For 6 crystals of space group P4/ncc, density and band gap were computed at the rev-vdW-DF2 level with VASP, as listed below.

```
crystal  density (g/cm³)  band gap (eV)
WO3                 7.08          1.087
MoS3                3.36          0.829
WS3                 4.80          0.827
MoO3                4.42          0.685
GaInSe2             5.49          0.000
GaInTe2             6.08          0.000
```

Density and band gap look unrelated across these entries.